### Point defects in crystals that contain magnesium: maximum atomic spin moment and gap between filled and empty levels

This table covers 8 point defects in crystals that contain magnesium. It shows maximum atomic spin moment and gap between filled and empty levels. Each value is an rSCAN result from VASP 6.6.1. All structures come from an earlier relaxation with r2SCAN.

```
crystal	crystal structure	defect	max. spin moment of an atom (μB)	gap between filled and empty levels (eV)
MgZnCd2S4	P3m1	Zn vacancy, cell of 31 atoms	0.4	0.17
MgGeO3	R-3	Mn-doped, cell of 40 atoms	4.5	2.30
MgCr2O4	I4_1/amd	H interstitial, cell of 29 atoms	3.5	0.46
MgSe2	Pa-3	Br-doped, cell of 24 atoms	0.5	0.98
MgO2	Pa-3	Br-doped, cell of 48 atoms	0.5	1.95
MgScGaO4	Imma	Ga vacancy, cell of 27 atoms	0.4	0.00
MgSiN2	I-42d	Si vacancy, cell of 31 atoms	0.6	0.83
MgTe	NiAs type	Bi-doped, cell of 48 atoms	0.2	0.00
```

In most cases, the maximum atomic spin moment is larger when the gap between filled and empty levels is larger. This is a tendency, not a law. One exception is Br-doped MgO2 compared with the H interstitial in MgCr2O4. The gap between filled and empty levels of Br-doped MgO2 is larger (1.95 eV against 0.46 eV). Its maximum atomic spin moment, 0.5 μB, is still smaller than the 3.5 μB of the H interstitial in MgCr2O4.